Computed defect formation energy, maximum atomic spin moment and density of states near the Fermi level of point defects in crystals that contain manganese

For 6 point defects in crystals that contain manganese I ran PBEsol calculations in SIESTA 5.4.2. The table gives the resulting defect formation energy, maximum atomic spin moment and density of states near the Fermi level.

```json
[
  {"crystal": "MnNi9Pt2", "crystal structure": "Cmmm", "defect": "Ni vacancy (site 1 of 4), cell of 23 atoms", "defect formation energy (eV)": 1.748, "max. spin moment of an atom (μB)": 3.4, "DOS within 0.4 eV of the Fermi level (states/eV per atom)": 1.3},
  {"crystal": "MnZn", "crystal structure": "CsCl type", "defect": "Zn vacancy, cell of 31 atoms", "defect formation energy (eV)": 2.097, "max. spin moment of an atom (μB)": 2.9, "DOS within 0.4 eV of the Fermi level (states/eV per atom)": 0.6},
  {"crystal": "MnBe2Co", "crystal structure": "Heusler", "defect": "Mn vacancy, cell of 31 atoms", "defect formation energy (eV)": 1.750, "max. spin moment of an atom (μB)": 2.6, "DOS within 0.4 eV of the Fermi level (states/eV per atom)": 0.5},
  {"crystal": "MnAlGe", "crystal structure": "P4/nmm", "defect": "Ge vacancy, cell of 23 atoms", "defect formation energy (eV)": 2.344, "max. spin moment of an atom (μB)": 2.1, "DOS within 0.4 eV of the Fermi level (states/eV per atom)": 0.5},
  {"crystal": "Mn6GaInC2", "crystal structure": "Fm-3m", "defect": "In vacancy, cell of 39 atoms", "defect formation energy (eV)": 2.620, "max. spin moment of an atom (μB)": 2.1, "DOS within 0.4 eV of the Fermi level (states/eV per atom)": 0.9},
  {"crystal": "MnGa4", "crystal structure": "Im-3m", "defect": "C interstitial, cell of 31 atoms", "defect formation energy (eV)": 2.778, "max. spin moment of an atom (μB)": 1.1, "DOS within 0.4 eV of the Fermi level (states/eV per atom)": 0.3}
]
```

Where the density of states near the Fermi level is higher, the maximum atomic spin moment is mostly larger as well. Compare the In vacancy in Mn6GaInC2 and the Mn vacancy in MnBe2Co. The density of states near the Fermi level of the In vacancy in Mn6GaInC2 is higher (0.9 states/eV per atom against 0.5 states/eV per atom), but its maximum atomic spin moment, 2.1 μB, is smaller than that of the Mn vacancy in MnBe2Co, 2.6 μB. The density of states near the Fermi level is highest for the Ni vacancy in MnNi9Pt2, with 1.3 states/eV per atom, and lowest for the C interstitial in MnGa4, with 0.3 states/eV per atom.

The defects are neutral, and their energies are for atoms exchanged with the pure elements.